The table lists the minimum direct gaps of 14 crystals of two elements, calculated with G0W0@PBEsol in VASP 6.6.1. The crystal structures had been relaxed with PBEsol before these calculations. The column for mean atomic mass was derived from the chemical formula, not calculated.

<table>
<tr><th>crystal</th><th>structure</th><th>minimum direct gap (eV)</th><th>mean atomic mass (u)</th></tr>
<tr><td>Li3Sb</td><td>Fm-3m</td><td>3.2</td><td>35.65</td></tr>
<tr><td>Sc2O3</td><td>P-3m1</td><td>5.8</td><td>27.58</td></tr>
<tr><td>BaS</td><td>NiAs type</td><td>3.7</td><td>84.70</td></tr>
<tr><td>ZnO</td><td>rock salt</td><td>3.5</td><td>40.69</td></tr>
<tr><td>SnO2</td><td>rutile</td><td>2.4</td><td>50.24</td></tr>
<tr><td>SiO2</td><td>P4_12_12</td><td>8.8</td><td>20.03</td></tr>
<tr><td>ZnF2</td><td>rutile</td><td>7.1</td><td>34.46</td></tr>
<tr><td>AlAs</td><td>zinc blende</td><td>2.9</td><td>50.95</td></tr>
<tr><td>Si5Ge3</td><td>P-43m</td><td>0.9</td><td>44.79</td></tr>
<tr><td>FeSe2</td><td>Pnnm</td><td>0.8</td><td>71.26</td></tr>
<tr><td>GeO2</td><td>P3_121</td><td>6.0</td><td>34.88</td></tr>
<tr><td>TlCl</td><td>rock salt</td><td>3.4</td><td>119.91</td></tr>
<tr><td>TiO2</td><td>I4_1/amd</td><td>4.1</td><td>26.62</td></tr>
<tr><td>SiO2</td><td>rutile</td><td>8.2</td><td>20.03</td></tr>
</table>

SiO2 (P4_12_12) had the largest minimum direct gap in the table (8.8 eV), and FeSe2 had the smallest minimum direct gap (0.8 eV). Crystals with a larger minimum direct gap mostly had a lower mean atomic mass. BaS and Si5Ge3 did not follow this tendency. BaS had the larger minimum direct gap of the two (3.7 eV against 0.9 eV), but its mean atomic mass of 84.70 u was higher than the 44.79 u of Si5Ge3. The 7 crystals that contain oxygen had a mean minimum direct gap of 5.5 eV, the others one of 3.1 eV.